The table below lists the elastic constant C12, elastic constant C11 and Young's modulus of 12 crystals that contain selenium, calculated with SOGGA in VASP 6.6.1.

| crystal | structure | C12 (GPa) | C11 (GPa) | Young's modulus (GPa) |
|---|---|---|---|---|
| NiSe | NiAs type | 135.8 | 198.65 | 93 |
| Al4SeC2S | I-4 | 81.6 | 169.73 | 158 |
| HfSe | NiAs type | 94.1 | 225.60 | 239 |
| InAgSe2 | I-42d | 50.8 | 67.06 | 39 |
| Mg2AlCuSe4 | I-42m | 52.2 | 73.40 | 51 |
| Mg2GaAgSe4 | I-42m | 50.0 | 68.33 | 42 |
| GaAgSe2 | I-42d | 56.5 | 81.33 | 48 |
| Zn2BeSeS2 | I-4m2 | 37.5 | 139.09 | 98 |
| MnSe | NiAs type | 31.6 | 83.76 | 82 |
| ZrSe | NiAs type | 92.5 | 192.98 | 212 |
| MgZn2SeS2 | I-4m2 | 35.4 | 111.85 | 68 |
| In4SeC2S | I-4 | 68.5 | 118.02 | 94 |

As a rule, though with exceptions, a crystal whose Young's modulus is higher also has a higher elastic constant C11. Among the crystals that break the pattern are Al4SeC2S and NiSe, where a higher Young's modulus for Al4SeC2S (158 GPa against 93 GPa) goes with a lower elastic constant C11 (169.73 GPa against 198.65 GPa).